The table lists formation energy, band gap, volume per atom and density for 14 crystals that contain gallium, calculated with r2SCAN in the unnamed code. Such calculations do not establish that each crystal can be made, and some of them exist only on paper.

```json
[
  {"crystal": "Li2AlGaO4 (C2/m)", "formation energy (eV/atom)": -2.57, "band gap (eV)": 5.707, "volume per atom (Å³)": 8.405, "density (g/cm³)": 4.3},
  {"crystal": "Sc3GaO6 (R3)", "formation energy (eV/atom)": -3.37, "band gap (eV)": 4.897, "volume per atom (Å³)": 11.147, "density (g/cm³)": 4.5},
  {"crystal": "AlGaAg2O4 (P-3m1)", "formation energy (eV/atom)": -1.80, "band gap (eV)": 1.307, "volume per atom (Å³)": 11.486, "density (g/cm³)": 6.8},
  {"crystal": "ScGaIn2O6 (P-6m2)", "formation energy (eV/atom)": -2.36, "band gap (eV)": 2.509, "volume per atom (Å³)": 12.162, "density (g/cm³)": 6.0},
  {"crystal": "Cr2Ga (I4/mmm)", "formation energy (eV/atom)": 0.13, "band gap (eV)": 0.000, "volume per atom (Å³)": 12.253, "density (g/cm³)": 7.8},
  {"crystal": "GaInAu2O4 (C2/m)", "formation energy (eV/atom)": -1.22, "band gap (eV)": 0.183, "volume per atom (Å³)": 13.341, "density (g/cm³)": 10.0},
  {"crystal": "GaBSbAs (P3m1)", "formation energy (eV/atom)": 0.15, "band gap (eV)": 0.000, "volume per atom (Å³)": 20.727, "density (g/cm³)": 5.6},
  {"crystal": "Al3Ga2InP6 (P31m)", "formation energy (eV/atom)": -0.60, "band gap (eV)": 1.862, "volume per atom (Å³)": 21.229, "density (g/cm³)": 3.4},
  {"crystal": "AlGa2As2P (Pm)", "formation energy (eV/atom)": -0.54, "band gap (eV)": 1.666, "volume per atom (Å³)": 21.948, "density (g/cm³)": 4.4},
  {"crystal": "Ga5InAs6 (P3m1)", "formation energy (eV/atom)": -0.42, "band gap (eV)": 0.474, "volume per atom (Å³)": 23.676, "density (g/cm³)": 5.3},
  {"crystal": "MgGa2Se4 (I-4)", "formation energy (eV/atom)": -0.94, "band gap (eV)": 2.481, "volume per atom (Å³)": 25.605, "density (g/cm³)": 4.4},
  {"crystal": "AlGaBiP (P3m1)", "formation energy (eV/atom)": -0.21, "band gap (eV)": 0.000, "volume per atom (Å³)": 25.655, "density (g/cm³)": 5.4},
  {"crystal": "Ga7Sb6N (R3m)", "formation energy (eV/atom)": -0.05, "band gap (eV)": 0.000, "volume per atom (Å³)": 26.419, "density (g/cm³)": 5.5},
  {"crystal": "NbGaCl6 (R-3)", "formation energy (eV/atom)": -1.32, "band gap (eV)": 1.384, "volume per atom (Å³)": 27.544, "density (g/cm³)": 2.8}
]
```

With almost equal band gaps of 2.509 eV and 2.481 eV, ScGaIn2O6 and MgGa2Se4 still differ clearly in formation energy: −2.36 eV/atom against −0.94 eV/atom. Crystals whose band gap is larger tend to have a lower formation energy.

Compared with AlGaAg2O4, Al3Ga2InP6 has a larger band gap (1.862 eV, 1.307 eV) and still a higher formation energy (−0.60 eV/atom, −1.80 eV/atom). Crystals that contain oxygen (5 in all) average 2.921 eV in band gap, against 0.874 eV for the remaining ones.